We calculated the volume per atom and density of 11 crystals that contain titanium with PBEsol, using VASP 6.6.1, and collected the results in the table below.

| crystal | structure | volume per atom (Å³) | density (g/cm³) |
|---|---|---|---|
| HfTi2SnO8 | P3m1 | 26.713 | 2.699 |
| TiZnBr6 | R-3 | 25.298 | 4.863 |
| Sc6TiTe2 | P-62m | 22.388 | 4.721 |
| Zr2Ti2SeS7 | Cm | 20.974 | 3.837 |
| Ti7CoSi8 | Pm | 14.102 | 4.553 |
| Yb2TiSnO6 | P4/mmm | 11.812 | 8.557 |
| Sr2TiFeO6 | P4/mmm | 11.245 | 5.537 |
| BaTiAl2O6 | R32 | 10.760 | 5.172 |
| TiTa3C4 | Cmmm | 10.725 | 12.362 |
| Ti3TaNb2C6 | P2/m | 10.477 | 7.693 |
| ZrTi3N4 | Imma | 10.033 | 6.017 |

A larger volume per atom was, as a rule, accompanied by a lower density. One deviation concerned TiZnBr6 and Zr2Ti2SeS7. Although TiZnBr6 had the larger volume per atom, with 25.298 Å³ against 20.974 Å³, its density (4.863 g/cm³) was higher than that of Zr2Ti2SeS7 (3.837 g/cm³).

The higher density of TiZnBr6 compared with Zr2Ti2SeS7, despite its larger volume per atom, followed from its greater mean atomic mass, 74.08 u against 48.46 u. Density equals mean atomic mass over volume per atom, so the heavier atoms more than offset the larger volume. The trend was likewise not followed by Yb2TiSnO6 relative to BaTiAl2O6. The volume per atom was 11.812 Å³ for Yb2TiSnO6 and 10.760 Å³ for BaTiAl2O6, while the density was 8.557 g/cm³ for Yb2TiSnO6 and 5.172 g/cm³ for BaTiAl2O6, so a larger volume per atom was paired with a density that was higher. Despite a larger volume per atom, Yb2TiSnO6 was denser than BaTiAl2O6. This was explained by the heavier atoms of Yb2TiSnO6, with a mean atomic mass of 60.87 u compared with 33.52 u, as density is mean atomic mass over volume per atom.